The table lists elastic constant C33, elastic constant C13, density and elastic constant C44 for 10 crystals that contain tungsten, calculated with PBEsol in the unnamed plane-wave code.

```
crystal   structure  C33 (GPa)  C13 (GPa)  density (g/cm³)  C44 (GPa)
TiAlWMo        P4mm        248      143.4             9.53      116.5
Al2WMo5       P-4m2        477      127.7             9.97      112.9
TiWGe2         P4mm        346      118.6            10.26       81.8
TaWO4         I-4m2        325       34.0            10.67       44.0
TiWN           P3m1        468      191.7            11.41      126.5
WMo8         I4/mmm        503      178.0            11.42      112.0
TiWN            R3m        462      205.5            11.43       47.2
WN2           P-6m2       1019      213.7            12.45      234.4
WMoN2         P-3m1        824      245.0            12.96      301.5
HfNbW2N4       P3m1        566      214.4            13.83       89.3
```

TiAlWMo has the lowest density in the table, at 9.53 g/cm³. The highest density, 13.83 g/cm³, is found for HfNbW2N4. Crystals with a higher elastic constant C13 tend to have a higher density.

The tendency does not hold in every case. Compare TiAlWMo and TaWO4: the former has the higher elastic constant C13 (143.4 GPa against 34.0 GPa), but its density is lower (9.53 g/cm³ against 10.67 g/cm³). Averaged over the 5 crystals that contain nitrogen, the density is 12.42 g/cm³. Over the others it is 10.37 g/cm³.